# Computed values of net spin moment per atom and density of states near the Fermi level in crystals of space group F-43m

The workflow computed net spin moment per atom and density of states near the Fermi level for 9 crystals of space group F-43m. It used r2SCAN as the method and VASP as the program. The results are collected in the following table. Structure relaxation was done in a separate step with PBE. The column for mean atomic mass does not come from the calculations. It is derived from the formula of each crystal.

```
crystal,net moment per atom (μB),DOS within 0.2 eV of the Fermi level (states/eV per atom),mean atomic mass (u)
GaFeNiPt,0.881,0.803,95
SrCrPbBiSe6,0.304,0.695,103
SrCaDySbO6,0.500,0.662,51
MnGaNiPt,1.155,0.629,95
LaScCrGa6,0.253,0.391,73
MnCoNiSi,1.466,0.348,50
MnCoNiGe,1.490,0.261,61
MnCoNiSn,1.490,0.236,73
MnCoNiPb,1.502,0.225,95
```

Sorting by net spin moment per atom gives a rough picture of the density of states near the Fermi level. Crystals with a larger net spin moment per atom mostly have a lower density of states near the Fermi level. Compare GaFeNiPt with LaScCrGa6. The net spin moment per atom is 0.881 μB for GaFeNiPt and 0.253 μB for LaScCrGa6, so it is larger for GaFeNiPt. The density of states near the Fermi level is 0.803 states/eV per atom for GaFeNiPt and 0.391 states/eV per atom for LaScCrGa6, which is higher for GaFeNiPt.